Table of Poisson's ratio and volume per atom, crystals of space group Amm2 that contain tungsten

This table covers 12 crystals of space group Amm2 that contain tungsten. The columns give Poisson's ratio and volume per atom, calculated with PET-OMat-S in UPET.

```
crystal    Poisson's ratio  volume per atom (Å³)
VWB2                  0.21                   9.8
TaWMo2N4              0.30                  10.4
Ta2W3CN4              0.27                  10.7
NbWMoC3               0.24                  10.9
Co5IrWMo              0.28                  12.1
TiCo4Ir2W             0.27                  12.7
VWSi2Ge2              0.20                  14.2
TaW2MoP4              0.24                  14.9
TaWSi2Ge2             0.19                  15.0
NbWSi2Ge2             0.20                  15.1
HfWSi4                0.33                  15.2
Zr2VW3Si3             0.29                  16.1
```

In this table, the Poisson's ratio does not follow the volume per atom in any clear way.